We ran SevenNet-l3i5 calculations in SevenNet for 17 crystals of space group P4/mmm. The table shows the resulting formation energy, volume per atom and density. The mean atomic mass is not a calculated result. It follows from the formula.

| crystal | formation energy (eV/atom) | volume per atom (Å³) | mean atomic mass (u) | density (g/cm³) |
|---|---|---|---|---|
| Sc3TiAl2O9 | −2.807 | 10.398 | 25 | 4.053 |
| LaLuAl2O6 | −3.218 | 10.492 | 46 | 7.341 |
| MgGaHC | 0.406 | 10.641 | 27 | 4.176 |
| BaSiB12 | 0.027 | 10.641 | 21 | 3.290 |
| Cr6PdRuN2 | −0.282 | 11.424 | 55 | 7.958 |
| Ca2TiRuO6 | −2.380 | 11.893 | 33 | 4.539 |
| NaLaRu2O6 | −1.646 | 12.429 | 46 | 6.146 |
| Sr2TaRuO6 | −2.433 | 13.096 | 55 | 7.015 |
| TaCo2Ru | −0.234 | 13.209 | 100 | 12.568 |
| Ba2TiTaO6 | −3.013 | 13.746 | 60 | 7.241 |
| NaYPb2O6 | −1.438 | 14.989 | 62 | 6.894 |
| HfTaNi2 | −0.310 | 15.373 | 119 | 12.876 |
| TaNbO4F2 | −2.764 | 15.720 | 47 | 4.963 |
| BaSrPb2O6 | −1.647 | 16.171 | 74 | 7.551 |
| Al4CuAg | 0.039 | 17.894 | 47 | 4.320 |
| Ga4AgPt | −0.179 | 19.678 | 97 | 8.183 |
| Sc2ZnPb | −0.378 | 21.614 | 91 | 6.962 |

Of all crystals in the table, Sc2ZnPb has the largest volume per atom (21.614 Å³). Sc3TiAl2O9 has the smallest volume per atom (10.398 Å³). Compare the mean atomic mass and volume per atom columns. Mostly, where the mean atomic mass is higher, the volume per atom is larger too. Not all crystals follow it. TaCo2Ru has a higher mean atomic mass than Al4CuAg, 100 u versus 47 u. Its volume per atom, however, is smaller: 13.209 Å³ versus 17.894 Å³. 3 crystals in the table contain lead. Their mean volume per atom is 17.591 Å³. For the others, the mean is 13.331 Å³.